# Films that contain copper: mean nearest-neighbour distance and density of states near the Fermi level

Here are 16 films that contain copper. We calculated their mean nearest-neighbour distance and density of states near the Fermi level with r2SCAN, using the unnamed code.

```
crystal            crystal structure                     film  mean nearest-neighbour distance (Å)  DOS within 0.2 eV of the Fermi level (states/eV per atom)
Lu4Zn2CuIr(10-10)               R-3m                    6.9 Å                                 2.81                                                       0.57
CuAuSnSb(10-10)                    –   7 Å, Sb at the surface                                 2.61                                                       0.34
Al3Cu(010)                      C2/m                    5.6 Å                                 2.59                                                       0.38
NiCu(10-10)                     R-3m                    6.4 Å                                 2.41                                                       1.18
CoCuSi2(010)                       –  11 Å, Cu at the surface                                 2.28                                                       0.47
CuAsS(001)                      Pnma                    5.4 Å                                 2.16                                                       0.30
AlCu(100)                       C2/m                    6.0 Å                                 2.41                                                       0.40
Ti2Al7Cu9(100)                     –   9 Å, Ti at the surface                                 2.47                                                       0.42
Al4In2Cu3(100)                     –   9 Å, In at the surface                                 2.53                                                       0.45
LaCu2Si2(100)                 I4/mmm                    8.3 Å                                 2.51                                                       0.45
Ba2CuO3(100)                    Immm                    7.5 Å                                 2.12                                                       0.24
Th2Cu(101)                    I4/mcm                    4.4 Å                                 2.79                                                       1.05
In4CuAg(100)                    I422                   13.5 Å                                 2.75                                                       0.38
CuAuPdSn2(11-20)                P3m1                    8.9 Å                                 2.65                                                       0.44
Ba2YCu3O6(101)                P4/mmm                    3.7 Å                                 2.00                                                       0.95
Sr2CoCu2S2O2(100)             I4/mmm                    7.6 Å                                 2.21                                                       0.14
```

Sort by the density of states near the Fermi level and look at the mean nearest-neighbour distance. It jumps around. No clear relation. For the density of states near the Fermi level, the two ends are NiCu(10-10) at 1.18 states/eV per atom and Sr2CoCu2S2O2(100) at 0.14 states/eV per atom.